Crystals of space group R3m: Young's modulus, mean nearest-neighbour distance and elastic constant C44

For 9 crystals of space group R3m, Young's modulus, mean nearest-neighbour distance and elastic constant C44 were computed with PET-OMat-S, using UPET 0.3.1, and are collected below.

```json
[
  {"crystal": "Mg5Zn3Se7S", "Young's modulus (GPa)": 51, "mean nearest-neighbour distance (Å)": 2.5166, "C44 (GPa)": 16},
  {"crystal": "Al3Fe3S4O4", "Young's modulus (GPa)": 60, "mean nearest-neighbour distance (Å)": 2.0422, "C44 (GPa)": 48},
  {"crystal": "TiCoNi3Si10", "Young's modulus (GPa)": 143, "mean nearest-neighbour distance (Å)": 2.3376, "C44 (GPa)": 63},
  {"crystal": "Co2NiIrSi8", "Young's modulus (GPa)": 130, "mean nearest-neighbour distance (Å)": 2.3226, "C44 (GPa)": 50},
  {"crystal": "HfCrCN", "Young's modulus (GPa)": 347, "mean nearest-neighbour distance (Å)": 2.1579, "C44 (GPa)": 135},
  {"crystal": "HfTa2Nb2N5", "Young's modulus (GPa)": 214, "mean nearest-neighbour distance (Å)": 2.2118, "C44 (GPa)": 153},
  {"crystal": "Hf2TaNbC2N2", "Young's modulus (GPa)": 376, "mean nearest-neighbour distance (Å)": 2.2420, "C44 (GPa)": 162},
  {"crystal": "Cd4HgSe4S", "Young's modulus (GPa)": 41, "mean nearest-neighbour distance (Å)": 2.6554, "C44 (GPa)": 13},
  {"crystal": "TiNi2Cu", "Young's modulus (GPa)": 111, "mean nearest-neighbour distance (Å)": 2.5332, "C44 (GPa)": 40}
]
```

There is a general tendency for a higher elastic constant C44 to come with a smaller mean nearest-neighbour distance. An exception is Hf2TaNbC2N2 against Al3Fe3S4O4. Its elastic constant C44 is higher (162 GPa against 48 GPa), yet its mean nearest-neighbour distance is larger (2.2420 Å against 2.0422 Å). The largest mean nearest-neighbour distance in the table belongs to Cd4HgSe4S (2.6554 Å), the smallest mean nearest-neighbour distance to Al3Fe3S4O4 (2.0422 Å).